Data for sulfur vacancies in crystals that contain sulfur: defect formation energy, maximum atomic spin moment and gap between filled and empty levels

Below are 10 sulfur vacancies in crystals that contain sulfur with their defect formation energy, maximum atomic spin moment and gap between filled and empty levels. All values are calculated, with PBEsol in VASP.

| crystal | crystal structure | defect | defect formation energy (eV) | max. spin moment of an atom (μB) | gap between filled and empty levels (eV) |
|---|---|---|---|---|---|
| TeSO6 | R-3 | S vacancy, cell of 31 atoms | 10.655 | 0.67 | 0.00 |
| CrCuS2 | R3m | S vacancy (4-fold site), cell of 27 atoms | 3.768 | 2.89 | 0.18 |
| CrAuS2 | R-3m | S vacancy, cell of 31 atoms | 2.349 | 2.80 | 0.28 |
| Rb4MoS4 | P-43m | S vacancy, cell of 35 atoms | 3.087 | 1.58 | 0.33 |
| Mn2SeS | R-3m | S vacancy, cell of 27 atoms | 3.381 | 4.04 | 0.35 |
| MnCd4S5 | R3m | S vacancy (site 1 of 5), cell of 29 atoms | 2.647 | 4.30 | 0.39 |
| CrAgS2 | R3m | S vacancy (6-fold site), cell of 27 atoms | 2.056 | 2.90 | 0.50 |
| CaSO4 | Cmcm | S vacancy, cell of 35 atoms | 13.950 | 1.24 | 1.43 |
| K3NaS2O8 | P-3m1 | S vacancy, cell of 27 atoms | 13.837 | 1.35 | 1.72 |
| Na6S2ClO8F | Fm-3m | S vacancy, cell of 35 atoms | 14.277 | 1.23 | 2.09 |

In this table the largest maximum atomic spin moment belongs to the S vacancy in MnCd4S5, with 4.30 μB, and the smallest maximum atomic spin moment to the S vacancy in TeSO6, with 0.67 μB. As a rule, the defect formation energy falls as the maximum atomic spin moment rises in this table, though not in every case. I note the S vacancy in Mn2SeS and the S vacancy in CrAuS2 as one departure from the rule. The maximum atomic spin moment of the S vacancy in Mn2SeS (4.04 μB) is larger than that of the S vacancy in CrAuS2 (2.80 μB), and still its defect formation energy, 3.381 eV, is higher than 2.349 eV. Separating out the 4 crystals that contain oxygen gives a mean maximum atomic spin moment of 1.12 μB for them and 3.08 μB for the rest. I consider only neutral defects, with energies given for atoms exchanged with the pure elements.